We calculated the volume per atom, density, Debye temperature and elastic constant C13 of 12 crystals of space group P-6m2 with PET-OMat-S in UPET 0.3.1. The table collects the results.

```
crystal	volume per atom (Å³)	density (g/cm³)	elastic Debye temperature (K)	C13 (GPa)
LaY2	34.403	5.10	183	21.8
Zr7V	22.364	6.40	220	66.7
CdNi2Cu2Ge	13.414	8.86	235	70.9
Ag4PtIr3	16.038	15.57	263	105.5
La2Zn2CoNi7	14.844	8.19	345	79.8
TiGa2Ag	16.830	7.28	345	64.4
Ge3C	18.105	5.27	352	44.1
Ti4PdSi	15.878	5.68	367	73.4
Ti2PI	18.926	5.56	405	45.7
CoRu2Mo	13.596	10.90	443	142.1
Ti6NbCrC4	12.596	5.27	480	110.2
TaNb4P5	16.153	7.27	529	125.5
```

A higher elastic constant C13 mostly goes with a smaller volume per atom. Compared with CdNi2Cu2Ge, TaNb4P5 has the higher elastic constant C13 (125.5 GPa against 70.9 GPa), yet its volume per atom is larger, at 16.153 Å³ against 13.414 Å³. In the table, the highest elastic constant C13 belongs to CoRu2Mo (142.1 GPa) and the lowest elastic constant C13 to LaY2 (21.8 GPa).